The following table gives 9 crystals that contain nickel together with their densities of states near the Fermi level, as obtained from LDA calculations run in SIESTA. Before these calculations, the structures had been relaxed with another method, r2SCAN. The mean atomic mass was not obtained from the calculations but simply worked out from each formula.

```
crystal,structure,mean atomic mass (u),DOS within 0.2 eV of the Fermi level (states/eV per atom)
Mn6AlNi,Pm-3,51.9,1.808
Nb2NiPt,P2/m,109.9,0.977
ZrInNi4,F-43m,73.5,0.872
Ni3C,R-3c,47.0,0.662
ZrZnNi4,F-43m,65.2,0.616
CoNiAsP,Pmm2,55.9,0.612
Al2Ni,I4_1/amd,37.6,0.418
CoNiSi2,P2_1,43.4,0.405
Co2NiSi6,P-3m1,38.3,0.224
```

If you sort the table by mean atomic mass, you will find that a higher mean atomic mass generally means a higher density of states near the Fermi level. Not every pair follows this pattern. Compare ZrInNi4 and Mn6AlNi: ZrInNi4 has the higher mean atomic mass, 73.5 u to 51.9 u, and still its density of states near the Fermi level, 0.872 states/eV per atom, is lower than the 1.808 states/eV per atom of Mn6AlNi. Taking the mean density of states near the Fermi level of the 3 crystals that contain cobalt gives 0.414 states/eV per atom, and the same mean for all the others gives 0.892 states/eV per atom. The density of states near the Fermi level is highest for Mn6AlNi (1.808 states/eV per atom) and lowest for Co2NiSi6 (0.224 states/eV per atom).